# Calculated mean nearest-neighbour distance and elastic constant C11 of crystals of space group R3m that contain selenium

The table lists the mean nearest-neighbour distance and elastic constant C11 of 13 crystals of space group R3m that contain selenium, calculated with PET-OMAD-S in UPET 0.3.1.

| crystal | mean nearest-neighbour distance (Å) | C11 (GPa) |
|---|---|---|
| Zn3CdSe3S | 2.4068 | 101 |
| BeCdSeS | 2.2273 | 97 |
| Zn5Te2Se3 | 2.4752 | 95 |
| ZnCd3SeS3 | 2.4234 | 92 |
| Sn2Pb5Se2S5 | 2.9429 | 85 |
| Cd8TeSe4S3 | 2.5785 | 77 |
| Mg2Zn3Te3Se2 | 2.5907 | 74 |
| Cd4Hg4Te3Se4S | 2.6436 | 68 |
| Hg5Te2Se3 | 2.6840 | 67 |
| ZnHg7Te5Se3 | 2.6994 | 66 |
| CuGe4Te2Se3 | 2.7331 | 64 |
| InSbSe3 | 2.7674 | 59 |
| Tl3BiSe3 | 2.8685 | 39 |

Among the crystals listed, Sn2Pb5Se2S5 has the largest mean nearest-neighbour distance, at 2.9429 Å, and BeCdSeS the smallest mean nearest-neighbour distance, at 2.2273 Å. Crystals with a higher elastic constant C11 generally have a smaller mean nearest-neighbour distance. Sn2Pb5Se2S5 has a higher elastic constant C11 than Hg5Te2Se3 (85 GPa against 67 GPa), yet its mean nearest-neighbour distance is larger, at 2.9429 Å against 2.6840 Å.